Entries: 10 tellurium-doped crystals. Columns: distance to the site's neighbours and change in volume per atom, as calculated with PET-OMAD-S in UPET.

| crystal | crystal structure | defect | mean distance to neighbours (Å) | change in volume (%) |
|---|---|---|---|---|
| Pb4SeS3 | Pm-3m | Te-doped, cell of 32 atoms | 3.0689 | 1.4 |
| GaInSbP | P3m1 | Te-doped, +2% biaxial strain in the (0001) plane, cell of 36 atoms | 2.9130 | 0.5 |
| In2SbP | R3m | Te-doped, cell of 28 atoms | 2.8590 | 0.4 |
| Al2In2SbAs3 | Pmm2 | Te-doped, cell of 32 atoms | 2.7934 | 1.6 |
| AlSb | wurtzite | Te-doped, +2.25% biaxial strain in the (0001) plane, cell of 36 atoms | 2.7801 | 0.0 |
| AlGa5Sb6 | P3m1 | Te-doped, cell of 36 atoms | 2.7422 | 0.4 |
| Nb2AsP | Imm2 | Te-doped, cell of 36 atoms | 2.6849 | 1.8 |
| AlGa2As2P | Pm | Te-doped, cell of 24 atoms | 2.6676 | 3.1 |
| Ga2AsP | R3m | Te-doped, cell of 28 atoms | 2.6483 | 1.9 |
| B4PN3 | Pmm2 | Te-doped, cell of 32 atoms | 2.0776 | 4.4 |

In most cases a larger distance to the site's neighbours comes with a smaller change in volume per atom. The comparison between Te-doped Pb4SeS3 and Te-doped AlSb breaks the pattern. The distance to the site's neighbours is 3.0689 Å for Te-doped Pb4SeS3 and 2.7801 Å for Te-doped AlSb, but the change in volume per atom of Te-doped Pb4SeS3, 1.4 %, is larger than the 0.0 % found for Te-doped AlSb. Te-doped B4PN3 has the largest change in volume per atom (4.4 %), Te-doped AlSb the smallest (0.0 %).